### Crystals that contain oxygen: extinction coefficient at 193 nm, median optical transition energy and volume per atom

So we have 8 crystals that contain oxygen. For each, the table shows the extinction coefficient at 193 nm, median optical transition energy and volume per atom, calculated with HSE06. The code was VASP 6.6.1.

| crystal | structure | extinction coefficient at 193 nm | median optical transition energy (eV) | volume per atom (Å³) |
|---|---|---|---|---|
| Mg5ZnO6 | P-6m2 | 0.202 | 12.469 | 11.06 |
| Be4SO3 | Imma | 0.027 | 11.971 | 8.91 |
| Ca2GeO4 | I4/mmm | 0.129 | 11.676 | 11.67 |
| YAlO3 | cubic perovskite | 0.203 | 11.111 | 9.93 |
| Be8S7O | Imm2 | 0.234 | 8.888 | 13.80 |
| Ti2SnPbO6 | I4mm | 0.975 | 7.829 | 13.52 |
| GeSiO3 | cubic perovskite | 1.611 | 7.749 | 9.09 |
| Mg4Se3O | Pm-3m | 1.367 | 7.365 | 17.98 |

For the median optical transition energy, the two ends are Mg5ZnO6 at 12.469 eV and Mg4Se3O at 7.365 eV. Now compare the median optical transition energy with the extinction coefficient at 193 nm. A higher median optical transition energy mostly comes with a lower extinction coefficient at 193 nm. The trend isn't perfect. Compare Mg5ZnO6 with Be4SO3. Median optical transition energy: 12.469 eV and 11.971 eV. Extinction coefficient at 193 nm: 0.202 and 0.027. So Mg5ZnO6 has the higher median optical transition energy, but its extinction coefficient at 193 nm is higher. Compare Ti2SnPbO6 and GeSiO3. The median optical transition energy is almost the same, 7.829 eV and 7.749 eV. The extinction coefficient at 193 nm isn't: 0.975 against 1.611.